Results for films with (110) faces that contain germanium: density of states near the Fermi level and work function

For 9 films with (110) faces that contain germanium I calculated the density of states near the Fermi level and work function with r2SCAN, using VASP 6.6.1. The results are in the table. The geometries came from an earlier relaxation with PBE.

```
crystal,crystal structure,film,DOS within 0.2 eV of the Fermi level (states/eV per atom),work function (eV)
CoGe(110),C2/m,10.7 Å,0.72,4.83
Ni2SiGe(110),Pmm2,6.9 Å,0.35,4.78
GePb(110),zinc blende,6.8 Å,0.38,4.74
NiPdSiGe(110),Pmm2,4.7 Å,0.30,4.72
WMoSi2Ge2(110),P4mm,4.6 Å,0.73,4.60
TiMoSi2Ge2(110),F222,8.4 Å,0.51,4.30
TiSiGe(110),F222,8.5 Å,0.52,4.01
LaPtGe(110),I4_1md,7.6 Å,0.68,3.57
YPdGe(110),half-Heusler,6.8 Å,0.63,3.51
```

The density of states near the Fermi level did not follow the work function in any clear way here. In terms of work function, CoGe(110) was at the top with 4.83 eV and YPdGe(110) at the bottom with 3.51 eV.